**Crystals that contain oxygen: band gaps**

The table lists the calculated band gaps of 12 crystals that contain oxygen, obtained with LDA in GPAW. The crystal structures were relaxed beforehand with r2SCAN. Mean atomic mass is fixed by the formula and needs no calculation.

| crystal | structure | mean atomic mass (u) | band gap (eV) |
|---|---|---|---|
| HfNb3O8 | Pmmm | 49 | 0.00 |
| BaNbO3 | cubic perovskite | 56 | 0.00 |
| Cr4CdCoO8 | F-43m | 36 | 0.00 |
| TiNbO4 | I-4m2 | 34 | 0.00 |
| Zn3CdO4 | Cm | 47 | 0.27 |
| LiVPO5 | Aem2 | 21 | 0.38 |
| BaO2 | I4/mmm | 56 | 1.90 |
| CdSeO4 | Pmn2_1 | 43 | 2.05 |
| TiSnPb2O6 | Fm-3m | 68 | 2.54 |
| Zr2Al2O7 | C2/m | 32 | 3.51 |
| ZrHf3O8 | Immm | 63 | 3.63 |
| SiGeO4 | P312 | 27 | 4.22 |

The 3 crystals that contain niobium have a mean band gap of 0.00 eV, the others one of 2.06 eV. The table shows no clear relation between band gap and mean atomic mass.